The table below lists the density, minimum direct gap and volume per atom of 9 crystals that contain barium, as calculated with PW91 in Quantum ESPRESSO 7.5.

| crystal | density (g/cm³) | minimum direct gap (eV) | volume per atom (Å³) |
|---|---|---|---|
| BaLiBi (P-6m2) | 5.77 | 0.40 | 33.9 |
| Ba2YNbO6 (Fm-3m) | 5.97 | 3.01 | 15.4 |
| Ba2CaWO6 (I4/m) | 6.56 | 2.96 | 15.1 |
| Ba2LuNbO6 (Fm-3m) | 7.16 | 3.02 | 14.8 |
| BaZrO3 (cubic perovskite) | 6.08 | 3.41 | 15.1 |
| BaSnO3 (cubic perovskite) | 6.93 | 0.92 | 14.6 |
| BaTiO3 (cubic perovskite) | 5.97 | 1.92 | 13.0 |
| BaLiP (P-6m2) | 3.82 | 0.74 | 25.4 |
| BaLiAs (P-6m2) | 4.45 | 0.64 | 27.2 |

The largest minimum direct gap is found for BaZrO3 and the smallest for BaLiBi. On the whole, the crystals with the larger minimum direct gap are also those with the higher density. Ba2YNbO6 and BaSnO3 form an exception: with minimum direct gap values of 3.01 eV and 0.92 eV, the density of Ba2YNbO6 (5.97 g/cm³) is lower than that of BaSnO3 (6.93 g/cm³).